For 9 crystals of three elements I have put together the formation energy and mean nearest-neighbour distance below. None of these numbers are measured. They come from r2SCAN calculations run in VASP. Unlike the other columns, the mean atomic mass is simply worked out from the formula and is not a computed result.

| crystal | formation energy (eV/atom) | mean nearest-neighbour distance (Å) | mean atomic mass (u) |
|---|---|---|---|
| NaBiSe2 (P3m1) | -0.702 | 2.7456 | 97.5 |
| Zr2Pb3O7 (I4/mmm) | -2.425 | 2.1988 | 76.3 |
| Ir3WO8 (Immm) | -1.250 | 1.9646 | 74.0 |
| Nb2GaC (P6_3/mmc) | -0.640 | 2.3443 | 66.9 |
| HfTiC2 (Cm) | -1.062 | 2.2089 | 62.6 |
| Si6SnPb (P-42m) | 0.207 | 2.4475 | 61.8 |
| TaAlO4 (P2_1) | -3.141 | 1.9043 | 45.3 |
| LiSbO3 (R-3) | -1.900 | 1.9932 | 35.3 |
| KZnF3 (cubic perovskite) | -2.846 | 2.1929 | 32.3 |

As a rough guide, the crystals whose formation energy is higher are mostly also the ones whose mean nearest-neighbour distance is larger. The tendency does not hold for Ir3WO8 and Zr2Pb3O7. Although Ir3WO8 has a higher formation energy (-1.250 eV/atom against -2.425 eV/atom), its mean nearest-neighbour distance (1.9646 Å) is smaller than that of Zr2Pb3O7 (2.1988 Å). The mean nearest-neighbour distance is largest for NaBiSe2 (2.7456 Å) and smallest for TaAlO4 (1.9043 Å).